### Crystals of three elements compared by maximum atomic spin moments

None of the values in this table are measured. The maximum atomic spin moments of these 14 crystals of three elements come from r2SCAN calculations carried out in VASP 6.6.1. Before these calculations, the structures had been relaxed with PBE+U, which is not the method used for the values here. The mean atomic mass follows from the formula of each crystal and was not calculated.

```
crystal,mean atomic mass (u),max. spin moment of an atom (μB)
Mn2Ag14O9 (P3),70.56,4.37
MnAg3O3 (P4_2/mnm),60.94,3.60
VGe2O4 (P4_2/mbc),37.17,1.06
FeRhF5 (C2/c),36.25,3.77
BaV4O8 (C2/m),36.08,1.77
Mn7SnO12 (R-3),34.76,3.88
Mn8AgO13 (R-3),34.33,3.87
Fe2GeO5 (Cmc2_1),33.04,4.03
NbMn6O12 (R-3),32.34,3.77
Al2Fe3O6 (Pnnm),28.86,3.63
NaMn4F13 (I-4),27.21,3.79
Ca2V2O7 (P-1),26.73,0.00
Al2CoF9 (Cmcm),23.66,3.23
Na5FeF8 (R-3m),23.06,4.29
```

Knowing the mean atomic mass of a crystal here tells you little about its maximum atomic spin moment. If we sort the table by maximum atomic spin moment, Mn2Ag14O9 comes out on top with 4.37 μB and Ca2V2O7 at the bottom with 0.00 μB. The 3 crystals that contain vanadium have a mean maximum atomic spin moment of 0.94 μB. For the others the mean is 3.84 μB. FeRhF5 and BaV4O8 have nearly the same mean atomic mass, 36.25 u and 36.08 u, but clearly different maximum atomic spin moments: 3.77 μB and 1.77 μB.